Crystals of space group Amm2: band gaps

This table gives the band gaps of 10 crystals of space group Amm2 as calculated with PBE+D3(BJ) in CP2K. The structures used here had been relaxed beforehand with a different method, PBEsol. Mean atomic masses were worked out from the formulas and do not depend on the method of calculation. The calculations describe each crystal as given, but they do not tell whether all of them can be made. Some of them exist only on paper.

| crystal | mean atomic mass (u) | band gap (eV) |
|---|---|---|
| Al11Ga | 30.5 | 0.00 |
| BaNaCa5LiN2 | 39.6 | 0.00 |
| Ba5NaCaLiN2 | 78.5 | 0.00 |
| Ba2NaCa4LiN2 | 49.3 | 0.00 |
| NaLi2S3 | 22.2 | 0.18 |
| MgCd3O4 | 53.2 | 0.35 |
| Na2LiS3 | 24.8 | 0.47 |
| MgZnO2 | 30.4 | 1.78 |
| Li4TeSeO8 | 25.9 | 2.72 |
| NaLiB2F8 | 17.0 | 8.20 |

In most pairs of crystals, the one with the higher mean atomic mass has the smaller band gap. The mean atomic mass of MgCd3O4 is higher than that of Al11Ga, 53.2 u compared with 30.5 u, and still its band gap is larger: 0.35 eV for MgCd3O4, 0.00 eV for Al11Ga.